### Calculated elastic constant C12 and longitudinal speed of sound for crystals that contain magnesium

The elastic constant C12 and longitudinal speed of sound in the following table were computed in UPET with PET-OMAD-S, for 18 crystals that contain magnesium.

| crystal | structure | C12 (GPa) | longitudinal speed of sound (km/s) |
|---|---|---|---|
| BaMg2 | P6_3/mmc | 13.98 | 3.290 |
| MgZnCdTe3 | P3m1 | 30.26 | 3.418 |
| Mg2GaAgTe4 | I-42m | 32.76 | 3.473 |
| Mg2TeSe | I-42d | 33.95 | 3.801 |
| MgScSe2I | I-4m2 | 27.65 | 3.882 |
| MgCdHgS3 | P3m1 | 48.12 | 3.963 |
| MgPb2S3 | P-3m1 | 37.46 | 4.136 |
| MgZn2Se3 | I-4m2 | 27.90 | 4.295 |
| MgBeSe2 | P3m1 | 39.51 | 4.962 |
| MgZn2CdS4 | I-42m | 56.34 | 5.035 |
| MgCu2N2 | P-3m1 | 130.49 | 6.003 |
| Li3MgAl4 | P-4m2 | 12.60 | 6.062 |
| Mg5TeS4 | I4/m | 37.16 | 6.149 |
| MgS | zinc blende | 49.08 | 6.183 |
| Mg4HfN4 | P-43m | 78.79 | 6.961 |
| Mg4SnN4 | P-43m | 60.82 | 7.545 |
| MgTiAl2N4 | P-6m2 | 229.75 | 9.311 |
| MgSiO3 | R-3 | 142.07 | 9.815 |

As a rule, a higher longitudinal speed of sound goes with a higher elastic constant C12 in this table, with some exceptions. Compare Li3MgAl4 and Mg2TeSe: the longitudinal speed of sound is higher for Li3MgAl4 (6.062 km/s, against 3.801 km/s), but the elastic constant C12 is lower (12.60 GPa, against 33.95 GPa). Of all the crystals here, MgSiO3 has the highest longitudinal speed of sound (9.815 km/s), while BaMg2 has the lowest (3.290 km/s).